For 11 crystals that contain zirconium, band gaps were calculated with PBEsol0 in the unnamed plane-wave code and are given in the table. The structures used here came from an earlier relaxation with PBE. The mean atomic mass was not calculated but followed from the formula.

| crystal | structure | band gap (eV) | mean atomic mass (u) |
|---|---|---|---|
| ZrSO | P4/nmm | 2.260 | 46.4 |
| Zr2HfTiO8 | Pmm2 | 4.492 | 44.7 |
| ZrSn2Pb3O9 | P-3m1 | 4.564 | 72.9 |
| ZrHfTi2O8 | P-4m2 | 4.589 | 41.1 |
| Sr3ZrSn2O9 | P-3m1 | 5.122 | 49.0 |
| Ca2ZrTiO6 | I4/m | 5.138 | 31.5 |
| ZrTiO4 | Pc | 5.235 | 33.8 |
| ZrHfO4 | Pc | 6.070 | 55.6 |
| Ca2ZrHfO6 | I4/m | 6.204 | 44.6 |
| Ca2ZrSnO6 | I4/m | 6.343 | 38.6 |
| Zr3HfO8 | P-4m2 | 6.446 | 48.3 |

No clear relation between band gap and mean atomic mass was found in this table. Of the crystals listed, 3 contain calcium. Their mean band gap was 5.895 eV, that of the others 4.847 eV.